## Mean nearest-neighbour distance, layer spacing and interlayer binding energy of sheets that contain scandium

Here, 9 sheets that contain scandium are listed with their mean nearest-neighbour distance, layer spacing and interlayer binding energy. Each value was computed with PBE+D3(BJ) in VASP.

| crystal | form | mean nearest-neighbour distance (Å) | layer spacing (Å) | binding energy of the two layers (J/m²) |
|---|---|---|---|---|
| Sc2CdSe4 | turned 180°, Se over Sc | 2.5542 | 12.9550 | 0.304 |
| Sc2Te2Se | parallel, Te over Sc | 2.7748 | 9.8597 | 0.355 |
| ScSbTeSe2 | parallel, Te over Se | 2.8034 | 10.3959 | 0.265 |
| ScGeSbSe4 | turned 180°, Se over Sb | 2.6732 | 12.8375 | 0.373 |
| ScGaS3 | parallel, S over S | 2.3391 | 9.5747 | 0.233 |
| ScInTe2S | parallel, S over In | 2.7560 | 9.4809 | 0.351 |
| ScBiTeSe2 | turned 180°, Te over a deeper Se | 2.8296 | 9.8167 | 0.374 |
| ScSbTe2Se | turned 180°, Se over a deeper Te | 2.8462 | 9.9621 | 0.387 |
| ScSbTe3 | turned 180°, Te over Sb | 2.9234 | 10.1774 | 0.409 |

When the interlayer binding energy is higher, the mean nearest-neighbour distance is usually larger too. The trend does not hold for ScGeSbSe4 and ScSbTeSe2. ScGeSbSe4 has an interlayer binding energy of 0.373 J/m², while ScSbTeSe2 has 0.265 J/m². However, ScGeSbSe4 has a mean nearest-neighbour distance of 2.6732 Å, which is smaller than the 2.8034 Å of ScSbTeSe2. The mean nearest-neighbour distance ranges from 2.3391 Å for ScGaS3 to 2.9234 Å for ScSbTe3.